For this comparison I took 10 crystals of space group Pmm2 and calculated their Young's modulus, longitudinal speed of sound, Debye temperature and bulk modulus with MACE-MPA-0, using MACE.

| crystal | Young's modulus (GPa) | longitudinal speed of sound (km/s) | elastic Debye temperature (K) | bulk modulus (GPa) |
|---|---|---|---|---|
| SrHgPI | 30.9 | 2.7 | 154.7 | 22 |
| MgZnHg2Te4 | 38.8 | 3.1 | 160.0 | 36 |
| Ge2SnPb | 25.2 | 2.8 | 128.1 | 37 |
| SiGe2Pb | 51.7 | 3.6 | 202.4 | 49 |
| ZnCdSeS | 52.3 | 4.0 | 230.8 | 52 |
| PdPtS2 | 71.3 | 4.2 | 226.4 | 108 |
| TiNbV2Si8 | 232.7 | 7.6 | 616.5 | 145 |
| MnCoCuPd | 172.4 | 5.1 | 383.4 | 146 |
| TiTa2NbSi8 | 248.6 | 6.6 | 513.5 | 166 |
| TaNb3P4 | 292.1 | 6.8 | 510.8 | 206 |

I see a general tendency for the Young's modulus to be higher when the bulk modulus is higher. It is a tendency, not a law. Ge2SnPb and SrHgPI break the pattern. With 37 GPa, Ge2SnPb has the higher bulk modulus (against 22 GPa for SrHgPI), while its Young's modulus of 25.2 GPa is lower than the 30.9 GPa of SrHgPI. The Young's moduli range from 25.2 GPa for Ge2SnPb up to 292.1 GPa for TaNb3P4.